The table lists the work function and density of states near the Fermi level of 10 films with (11-20) faces, calculated with AM05 in SIESTA 5.4.2. All structures used here were relaxed beforehand with PBEsol.

```
crystal	crystal structure	film	work function (eV)	DOS within 0.2 eV of the Fermi level (states/eV per atom)
AlWN2(11-20)	P3m1	7.4 Å	3.48	0.177
CrAgTe2(11-20)	P-3m1	8.3 Å	4.72	0.337
SnGeSiC(11-20)	P3m1	5.6 Å	4.80	0.348
GePb(11-20)	P3m1	5.8 Å	3.74	0.247
ZrWC2(11-20)	P-6m2	7.6 Å	2.96	0.489
Ta2AsP(11-20)	P-6m2	8.3 Å	4.09	0.452
TaNbN(11-20)	P3m1	7.7 Å	3.05	0.596
ZnInNiBi(11-20)	P3m1	6.4 Å	4.08	0.650
Si3Ge2C(11-20)	P3m1	7.3 Å	4.51	0.226
CoCu(11-20)	R-3m	7.4 Å	4.18	1.089
```

No systematic trend connects the work function with the density of states near the Fermi level in the table.